Films that contain aluminium: electron affinity, ionisation energy and band gap

The table below lists the electron affinity, ionisation energy and band gap of 11 films that contain aluminium, all calculated with r2SCAN in the unnamed plane-wave code. The crystal structures were relaxed beforehand with a different method, PBEsol.

| crystal | crystal structure | film | electron affinity (eV) | ionisation energy (eV) | band gap (eV) |
|---|---|---|---|---|---|
| YAlO3(11-20) | R-3c | 7.9 Å | 2.09 | 6.74 | 4.6 |
| ScZnAlO4(11-20) | R3m | 4.8 Å | 2.54 | 5.98 | 3.4 |
| Ga3AlN4(010) | Cm | 6.3 Å | 3.63 | 6.11 | 2.5 |
| Al2InAsP2(11-20) | P3m1 | 4.0 Å | 3.63 | 5.94 | 2.3 |
| AlAuTe2(11-20) | P3m1 | 4.4 Å | 3.52 | 5.72 | 2.2 |
| AlIn4Sb2P3(11-20) | R3m | 4.3 Å | 3.56 | 5.42 | 1.9 |
| ScAl2InN4(11-20) | P3m1 | 5.0 Å | 3.34 | 4.88 | 1.5 |
| AlInAs2(11-20) | R3m | 10.4 Å | 4.23 | 5.36 | 1.1 |
| Al3Ga2Sb5(100) | C2 | 19.4 Å | 4.07 | 4.66 | 0.6 |
| AlIn2Cu3O6(010) | C2/m | 9.5 Å | 3.60 | 4.09 | 0.5 |
| GaAlAs2(11-20) | R3m | 6.0 Å | 4.94 | 5.41 | 0.5 |

Going up in band gap, the ionisation energy mostly goes up as well: a larger band gap tends to come with a higher ionisation energy. ScAl2InN4(11-20) and GaAlAs2(11-20) go against it. The band gap of ScAl2InN4(11-20) is larger than that of GaAlAs2(11-20) (1.5 eV and 0.5 eV), but the ionisation energy of ScAl2InN4(11-20) is lower: 4.88 eV compared with 5.41 eV.